This table collects calculated change in volume per atom and distance to the site's neighbours for 10 point defects in crystals that contain zinc, obtained with PET-OMat-S in UPET.

| crystal | crystal structure | defect | change in volume (%) | mean distance to neighbours (Å) |
|---|---|---|---|---|
| Zn4CdSe5 | R3m | P-doped, cell of 30 atoms | −0.65 | 2.436 |
| MgZnTe2 | P-4m2 | 12.5% Sb | 0.13 | 2.718 |
| ZnO | wurtzite | N-doped, cell of 36 atoms | 0.15 | 1.946 |
| MgZnCu | Imma | 12.5% Cd | 0.26 | 3.012 |
| Zn2SeS | R3m | 14.3% P | 0.52 | 2.316 |
| MgZn3O4 | Amm2 | Mn-doped, cell of 32 atoms | 0.79 | 2.077 |
| ZnTe | wurtzite | Mo-doped, cell of 36 atoms | 0.88 | 2.745 |
| Zn2CdHgS4 | R3m | Se-doped, cell of 32 atoms | 0.92 | 2.587 |
| Zn5CdSe2S4 | P3m1 | Sb-doped, cell of 36 atoms | 1.31 | 2.609 |
| ZnAl2Ga2Pt | R3m | 25% Cd | 3.19 | 2.714 |

Comparing the distance to the site's neighbours with the change in volume per atom across the table reveals no clear pattern. Among these crystals, the distance to the site's neighbours is largest for MgZnCu with 12.5% Cd (3.012 Å) and smallest for N-doped ZnO (1.946 Å).